Gap between filled and empty levels and maximum atomic spin moment of point defects in crystals that contain scandium

Let's look at 6 point defects in crystals that contain scandium. We use VASP with HSE03 to calculate their gap between filled and empty levels and maximum atomic spin moment, and the table sums them up. The structures we start from come out of an earlier relaxation with PBE, not with the method used here.

| crystal | crystal structure | defect | gap between filled and empty levels (eV) | max. spin moment of an atom (μB) |
|---|---|---|---|---|
| Sc2Br3F3 | – | Se-doped, sheet, cell of 32 atoms | 1.634 | 0.507 |
| ScAlO3 | R3c | Al vacancy, cell of 39 atoms | 0.948 | 0.529 |
| ScTaO4 | Cmmm | Sc-on-Ta antisite, cell of 24 atoms | 0.075 | 0.355 |
| ScAl5N6 | R3 | S-doped, cell of 24 atoms | 0.000 | 0.210 |
| ScAl2N3 | P-3m1 | C-doped, cell of 36 atoms | 0.000 | 0.311 |
| ScAlN2 | P3m1 | S-doped, cell of 36 atoms | 0.000 | 0.182 |

If we split the table, the 3 crystals that contain nitrogen average 0.000 eV in gap between filled and empty levels, while the rest average 0.886 eV. The table shows a clear tendency. Crystals whose maximum atomic spin moment is larger mostly have a gap between filled and empty levels that is larger too. Compare the Al vacancy in ScAlO3 with Se-doped Sc2Br3F3. With 0.529 μB against 0.507 μB, the Al vacancy in ScAlO3 has the larger maximum atomic spin moment, yet its gap between filled and empty levels of 0.948 eV comes out smaller than the 1.634 eV we find for Se-doped Sc2Br3F3.